Below are the mean nearest-neighbour distance and surface energy of 10 films with (001) faces. All values come from rigid-ion Morse calculations run in LAMMPS.

| crystal | crystal structure | film | mean nearest-neighbour distance (Å) | surface energy (J/m²) |
|---|---|---|---|---|
| Ba2SnO4(001) | I4/mmm | 19.8 Å | 2.260 | 0.62 |
| SrO(001) | rock salt | 12.8 Å | 2.573 | 0.59 |
| ZrTiO4(001) | I4_1/a | 10.4 Å | 1.898 | 1.08 |
| MgSn2O5(001) | Cmcm | 5.1 Å | 1.938 | 2.04 |
| MgO(001) | rock salt | 16.8 Å | 2.117 | 1.11 |
| GeSnO4(001) | P2_1/c | 7.6 Å | 1.864 | 1.95 |
| Al4SiO8(001) | C2/m | 14.8 Å | 1.726 | 2.60 |
| Mg4ZnO5(001) | Immm | 14.8 Å | 2.078 | 2.04 |
| BaO(001) | rock salt | 13.7 Å | 2.750 | 0.58 |
| MgSiO3(001) | C2/m | 11.1 Å | 1.675 | 1.60 |

Across the table, the surface energy tends to be lower in crystals whose mean nearest-neighbour distance is larger. The tendency does not hold for MgSn2O5(001) and MgSiO3(001). Although the mean nearest-neighbour distance of MgSn2O5(001), 1.938 Å, is larger than that of MgSiO3(001), 1.675 Å, its surface energy of 2.04 J/m² is higher than the 1.60 J/m² of MgSiO3(001). MgO(001) and Mg4ZnO5(001) show that a similar mean nearest-neighbour distance need not mean a similar surface energy. The mean nearest-neighbour distances are 2.117 Å and 2.078 Å, the surface energies 1.11 J/m² and 2.04 J/m².